This table holds the calculated maximum atomic spin moment and volume per atom of 9 crystals that contain aluminium. The calculations were done in VASP 6.6.1 at the PBE level.

```
crystal	structure	max. spin moment of an atom (μB)	volume per atom (Å³)
BaMn2Al9	C2/c	2.3	19.30
YCrAl3	Pnma	2.3	19.02
Lu2CrAl8	P4/mmm	2.1	18.21
Zr6Mn7Al16	Fm-3m	2.5	16.05
LuAl8Fe4	I4/mmm	1.4	14.43
YAl7Fe5	Imm2	2.2	14.43
Ta3Al2FeB	Fd-3m	0.0	14.30
Ti3Cr3Al2C4	P3m1	1.5	11.57
Mn4AlGaB4	C2/m	0.5	9.16
```

On the whole, a larger maximum atomic spin moment tends to come with a larger volume per atom. An exception: Zr6Mn7Al16 has a maximum atomic spin moment of 2.5 μB and BaMn2Al9 one of 2.3 μB, so the maximum atomic spin moment of Zr6Mn7Al16 is larger. Even so, the volume per atom of Zr6Mn7Al16 (16.05 Å³) is smaller than that of BaMn2Al9 (19.30 Å³).